Crystals of space group R-3m: formation energy and elastic constant C12

The table lists the formation energy and elastic constant C12 of 14 crystals of space group R-3m. All values were calculated with WC in SIESTA.

| crystal | formation energy (eV/atom) | C12 (GPa) |
|---|---|---|
| BaPbH6 | 0.0405 | 17 |
| Hg2SeS | -0.2711 | 68 |
| InAgSe2 | -0.3499 | 52 |
| Na4HgSb2 | -0.3634 | 10 |
| InAgS2 | -0.4474 | 60 |
| Sn2SeS3 | -0.4865 | 20 |
| MgSnN2 | -0.5611 | 84 |
| ZnPbS2 | -0.6646 | 66 |
| NaSbSe2 | -0.6905 | 23 |
| LiSbSe2 | -0.6996 | 27 |
| In2BrCl | -0.8377 | 17 |
| Pb2SO | -0.8543 | 61 |
| Na7AgO4 | -0.9892 | 32 |
| MgZrN2 | -1.7266 | 94 |

MgZrN2 has the highest elastic constant C12 here, 94 GPa. Na4HgSb2 has the lowest, 10 GPa. Compare the elastic constant C12 with the formation energy. No clear pattern connects the two in this table. Split the table into two groups. The 3 crystals that contain antimony average 20 GPa in elastic constant C12. The rest average 52 GPa.